### Ionisation energy, minimum direct gap and mean nearest-neighbour distance of films with (001) faces, as calculated

Each row is one of 9 films with (001) faces, and the columns give the ionisation energy, minimum direct gap and mean nearest-neighbour distance. The numbers are calculated, using PBE+D3 as implemented in CP2K.

\begin{tabular}{lrrrrr}
\hline
crystal & crystal structure & film & ionisation energy (eV) & minimum direct gap (eV) & mean nearest-neighbour distance (Å) \\
\hline
Cs2KI3(001) & – & 10 Å, Cs at the surface & 4.19 & 3.46 & 3.52 \\
KI(001) & – & 10 Å, K at the surface & 5.77 & 4.05 & 3.50 \\
CaSe(001) & rock salt & 5.9 Å & 5.02 & 2.60 & 2.94 \\
KF(001) & rock salt & 5.4 Å & 5.80 & 5.06 & 2.67 \\
MgCdO2(001) & – & 8 Å, Cd at the surface & 2.77 & 1.12 & 2.09 \\
MgZnO2(001) & – & 8 Å, Zn at the surface & 4.80 & 2.70 & 2.08 \\
SnO2(001) & rutile & 9.6 Å & 6.56 & 0.41 & 2.03 \\
TeO2(001) & P4\_32\_12 & 7.4 Å & 6.68 & 2.97 & 1.97 \\
GeO2(001) & P4\_12\_12 & 7.2 Å & 7.92 & 2.09 & 1.73 \\
\hline
\end{tabular}

The ionisation energy spans from 2.77 eV for MgCdO2(001) up to 7.92 eV for GeO2(001). The ionisation energy and the mean nearest-neighbour distance mostly pull in opposite directions here. Where the ionisation energy is higher, the mean nearest-neighbour distance is usually smaller. Not every pair fits. For KI(001) the ionisation energy is 5.77 eV and for MgCdO2(001) it is 2.77 eV, so KI(001) is ahead there. Its mean nearest-neighbour distance, however, is larger: 3.50 Å for KI(001), 2.09 Å for MgCdO2(001). For KI(001) and KF(001) the ionisation energy is almost equal, 5.77 eV versus 5.80 eV. The mean nearest-neighbour distance is not: 3.50 Å versus 2.67 Å.